Listed below are 8 crystals that contain niobium together with their formation energy, density and mean nearest-neighbour distance. These values were obtained from PBE calculations in Quantum ESPRESSO. The mean atomic mass is not a calculated result. It follows directly from the chemical formula.

```
crystal	structure	formation energy (eV/atom)	density (g/cm³)	mean atomic mass (u)	mean nearest-neighbour distance (Å)
Ta2Nb2WMoN6	P-6	-0.791	11.118	75.96	2.0754
NbCo	CsCl type	-0.020	8.630	75.92	2.6673
Nb2AlCo	F-43m	0.036	7.252	67.93	2.7237
ZrHfNbN3	Imm2	-1.506	9.677	67.44	2.2346
ZrNb2N3	P-62m	-1.316	7.928	53.18	2.2181
Nb5N6	P6_3/mcm	-1.134	7.404	49.87	2.1562
NbAlC2	P-6	0.414	5.110	35.98	2.0849
NbAl3O7	Cmmm	-2.294	4.050	25.99	1.8954
```

A tendency is apparent: where the mean atomic mass is higher, the density is usually higher as well. One exception is Nb2AlCo, compared with ZrNb2N3. Although the mean atomic mass of Nb2AlCo is higher (67.93 u against 53.18 u), its density (7.252 g/cm³) is lower than that of ZrNb2N3 (7.928 g/cm³). Heavier atoms would by themselves make Nb2AlCo denser than ZrNb2N3. They occupy more space, however (15.6 Å³ per atom against 11.1 Å³), and this accounts for its lower density. The highest density in the table belongs to Ta2Nb2WMoN6 (11.118 g/cm³). The lowest belongs to NbAl3O7 (4.050 g/cm³).